The table lists the basal-plane phonon-limited resistivity at 300 K, electron–phonon coupling constant and volume per atom of 9 crystals of three elements, calculated with PBEsol in the unnamed code.

| crystal | basal-plane phonon-limited resistivity at 300 K (μΩ cm) | electron–phonon coupling λ | volume per atom (Å³) |
|---|---|---|---|
| Ta3W2N5 (P-6m2) | 89.1 | 1.8 | 10.40 |
| ZrMo3N4 (P-6m2) | 34.7 | 0.9 | 10.31 |
| Ti2VC3 (I4/mmm) | 34.1 | 0.6 | 9.48 |
| ZrVC (R3m) | 30.5 | 0.5 | 13.52 |
| In2Ni3S2 (R-3m) | 27.3 | 0.3 | 15.63 |
| Zr2AlN (P6_3/mmc) | 21.8 | 0.3 | 16.08 |
| HfNbC2 (R-3m) | 19.2 | 0.5 | 11.57 |
| Zr3C2N (I4/mmm) | 15.0 | 0.4 | 12.42 |
| Cu2SnSb (P-6m2) | 8.0 | 0.4 | 18.61 |

The basal-plane phonon-limited resistivity at 300 K ranges from 8.0 μΩ cm for Cu2SnSb to 89.1 μΩ cm for Ta3W2N5. The basal-plane phonon-limited resistivity at 300 K generally follows the electron–phonon coupling constant: a larger electron–phonon coupling constant mostly comes with a higher basal-plane phonon-limited resistivity at 300 K. The tendency does not hold for HfNbC2 and In2Ni3S2. With 0.5 against 0.3, HfNbC2 leads in electron–phonon coupling constant, while its basal-plane phonon-limited resistivity at 300 K of 19.2 μΩ cm is lower than the 27.3 μΩ cm of In2Ni3S2. Another counterexample is found in Zr3C2N and Zr2AlN. With 0.4, Zr3C2N has a larger electron–phonon coupling constant than Zr2AlN with 0.3, while its basal-plane phonon-limited resistivity at 300 K (15.0 μΩ cm) is lower than that of Zr2AlN (21.8 μΩ cm).